**Table of maximum zone-centre phonon frequency without LO shift, minimum optical phonon frequency and volume per atom for crystals that contain germanium**

In the table, 11 crystals that contain germanium are listed together with their maximum zone-centre phonon frequency without LO shift, minimum optical phonon frequency and volume per atom, obtained from CHGNet 0.3.0 calculations performed in the chgnet package.

\begin{tabular}{lrrrr}
\hline
crystal & structure & max. phonon at Γ, no LO shift (cm⁻¹) & min. optical phonon at Γ (cm⁻¹) & volume per atom (Å³) \\
\hline
CsGeBr3 & cubic perovskite & 68.48 & -122.2 & 35.1 \\
ZnGeAs2 & I-42d & 166.21 & 22.5 & 23.8 \\
Si3Ge5 & P-43m & 213.22 & -26.5 & 22.6 \\
SiGe & P-6m2 & 352.79 & 28.1 & 22.0 \\
Si7Ge & I-42m & 410.21 & 144.2 & 20.8 \\
Si7Ge & R3 & 355.09 & 93.1 & 19.4 \\
HfSiGeO6 & P2 & 1046.09 & -63.4 & 18.3 \\
SiGeSnO6 & P2 & 1000.29 & -78.9 & 17.8 \\
Ti3GeS4O & P-6m2 & 915.04 & -37.9 & 17.5 \\
GeO2 & P6\_222 & 888.83 & -76.2 & 16.8 \\
WGeO5 & Pmma & 746.53 & -182.8 & 11.4 \\
\hline
\end{tabular}

In general, the maximum zone-centre phonon frequency without LO shift is lower where the volume per atom is larger. This does not hold for HfSiGeO6 compared with WGeO5. With a larger volume per atom, 18.3 Å³ versus 11.4 Å³, HfSiGeO6 nonetheless has a higher maximum zone-centre phonon frequency without LO shift, 1046.09 cm⁻¹ versus 746.53 cm⁻¹. The 5 crystals that contain oxygen have a mean volume per atom of 16.4 Å³, against 23.9 Å³ for the rest. Of the crystals listed, CsGeBr3 has the largest volume per atom, 35.1 Å³, and WGeO5 has the smallest volume per atom, 11.4 Å³. A negative entry in the phonon frequency table is to be read as an imaginary frequency, which shows that the structure is unstable in this form.